Transverse speed of sound, longitudinal speed of sound and Poisson's ratio for a set of crystals that contain silver

For 13 crystals that contain silver, the transverse speed of sound, longitudinal speed of sound and Poisson's ratio below were computed with PBEsol using VASP.

```
crystal       structure  transverse speed of sound (km/s)  longitudinal speed of sound (km/s)  Poisson's ratio
In2Ni3Ag         P6/mmm                             2.164                                 4.5             0.35
ScAl2Ag3O6         C2/m                             2.994                                 6.1             0.34
GaAgHg2SeS3          Cm                             1.643                                 3.6             0.37
AgPd3              Cmmm                             2.241                                 4.7             0.35
Zn2AlAgTe4        I-42m                             1.927                                 3.7             0.32
Mg4Ag3PdSb4       P-43m                             2.114                                 4.2             0.33
Li5AgI6            P31m                             1.109                                 2.5             0.38
InAg3              Pmm2                             1.545                                 3.6             0.39
Na2AgN           P4/mmm                             2.400                                 4.5             0.30
Sr2AgAuO4          C2/m                             2.132                                 4.3             0.34
Ti2Al3Ag3            Pm                             2.673                                 5.3             0.33
ZnAg3        Cu3Au type                             1.831                                 4.0             0.37
InAgI2           I4/mcm                             1.187                                 2.4             0.33
```

The transverse speed of sound is highest for ScAl2Ag3O6, at 2.994 km/s, and lowest for Li5AgI6, at 1.109 km/s. The longitudinal speed of sound mostly rises with the transverse speed of sound: a higher transverse speed of sound tends to come with a higher longitudinal speed of sound. Zn2AlAgTe4 goes against this: its transverse speed of sound is higher than that of ZnAg3 (1.927 km/s against 1.831 km/s), yet its longitudinal speed of sound is lower (3.7 km/s against 4.0 km/s).